## Calculated density, lattice parameter b, band gap and maximum atomic spin moment for crystals of space group Fddd that contain oxygen

The values in the table were obtained from PBE calculations in VASP and cover the density, lattice parameter b, band gap and maximum atomic spin moment of 6 crystals of space group Fddd that contain oxygen.

| crystal | density (g/cm³) | b (Å) | band gap (eV) | max. spin moment of an atom (μB) |
|---|---|---|---|---|
| CaMn2O4 | 4.18 | 9.1000 | 1.563 | 3.48 |
| MgMn2O4 | 4.21 | 8.1553 | 1.058 | 3.54 |
| SrMn2O4 | 4.59 | 9.2325 | 1.750 | 3.48 |
| MgNi2O4 | 4.78 | 8.0732 | 0.000 | 0.74 |
| Mn2CdO4 | 5.50 | 8.3500 | 0.899 | 3.55 |
| Mn2HgO4 | 7.03 | 8.2518 | 0.321 | 3.54 |

A larger band gap tended to go with a larger lattice parameter b in this set. MgMn2O4 did not follow this tendency. Its band gap was larger than that of Mn2CdO4 (1.058 eV against 0.899 eV), yet its lattice parameter b was smaller, at 8.1553 Å against 8.3500 Å. Of the crystals in the table, SrMn2O4 had the largest lattice parameter b, at 9.2325 Å, and MgNi2O4 the smallest lattice parameter b, at 8.0732 Å. Band gaps from PBE tend to be smaller than those found by measurement.